**Computed mean nearest-neighbour distance, bulk modulus and shear modulus of crystals of space group I4/mmm**

Calculations with PBEsol in the unnamed plane-wave code supply the mean nearest-neighbour distance, bulk modulus and shear modulus of 13 crystals of space group I4/mmm, and the table collects the results. The mean atomic mass requires no calculation of the crystal at all, since it follows from the formula.

```json
[
  {"crystal": "YAl4N5", "mean nearest-neighbour distance (Å)": 1.98, "mean atomic mass (u)": 27, "bulk modulus (GPa)": 210.81, "shear modulus (GPa)": 156},
  {"crystal": "Sc2Al4FeGe2", "mean nearest-neighbour distance (Å)": 2.54, "mean atomic mass (u)": 44, "bulk modulus (GPa)": 101.54, "shear modulus (GPa)": 58},
  {"crystal": "TiNbAl12W2", "mean nearest-neighbour distance (Å)": 2.68, "mean atomic mass (u)": 52, "bulk modulus (GPa)": 138.39, "shear modulus (GPa)": 99},
  {"crystal": "LiNi8", "mean nearest-neighbour distance (Å)": 2.43, "mean atomic mass (u)": 53, "bulk modulus (GPa)": 188.22, "shear modulus (GPa)": 93},
  {"crystal": "V3Cu2", "mean nearest-neighbour distance (Å)": 2.50, "mean atomic mass (u)": 56, "bulk modulus (GPa)": 190.78, "shear modulus (GPa)": 73},
  {"crystal": "K4I2BrCl", "mean nearest-neighbour distance (Å)": 3.52, "mean atomic mass (u)": 66, "bulk modulus (GPa)": 16.59, "shear modulus (GPa)": 8},
  {"crystal": "TiMo8", "mean nearest-neighbour distance (Å)": 2.69, "mean atomic mass (u)": 91, "bulk modulus (GPa)": 258.80, "shear modulus (GPa)": 115},
  {"crystal": "Nb2Ru", "mean nearest-neighbour distance (Å)": 2.74, "mean atomic mass (u)": 96, "bulk modulus (GPa)": 231.76, "shear modulus (GPa)": 60},
  {"crystal": "AgPdSn", "mean nearest-neighbour distance (Å)": 2.72, "mean atomic mass (u)": 111, "bulk modulus (GPa)": 120.45, "shear modulus (GPa)": 33},
  {"crystal": "MoSn2", "mean nearest-neighbour distance (Å)": 2.88, "mean atomic mass (u)": 111, "bulk modulus (GPa)": 137.88, "shear modulus (GPa)": 97},
  {"crystal": "Pb3Te2S", "mean nearest-neighbour distance (Å)": 3.03, "mean atomic mass (u)": 151, "bulk modulus (GPa)": 47.56, "shear modulus (GPa)": 27},
  {"crystal": "Pb8Te4Se3S", "mean nearest-neighbour distance (Å)": 3.11, "mean atomic mass (u)": 152, "bulk modulus (GPa)": 48.83, "shear modulus (GPa)": 28},
  {"crystal": "CuPt8", "mean nearest-neighbour distance (Å)": 2.70, "mean atomic mass (u)": 180, "bulk modulus (GPa)": 276.24, "shear modulus (GPa)": 86}
]
```

Of all the crystals in the table, K4I2BrCl has the largest mean nearest-neighbour distance, at 3.52 Å, whereas YAl4N5 has the smallest mean nearest-neighbour distance, at 1.98 Å. The table suggests that the mean atomic mass follows the mean nearest-neighbour distance in the same direction, so that a larger mean nearest-neighbour distance generally goes along with a higher mean atomic mass. Compare K4I2BrCl with CuPt8: K4I2BrCl has the larger mean nearest-neighbour distance, 3.52 Å against 2.70 Å, while its mean atomic mass of 66 u is lower than the 180 u of CuPt8. Although TiMo8 and CuPt8 hardly differ in mean nearest-neighbour distance (2.69 Å and 2.70 Å), they are clearly apart in mean atomic mass, the values being 91 u for TiMo8 and 180 u for CuPt8.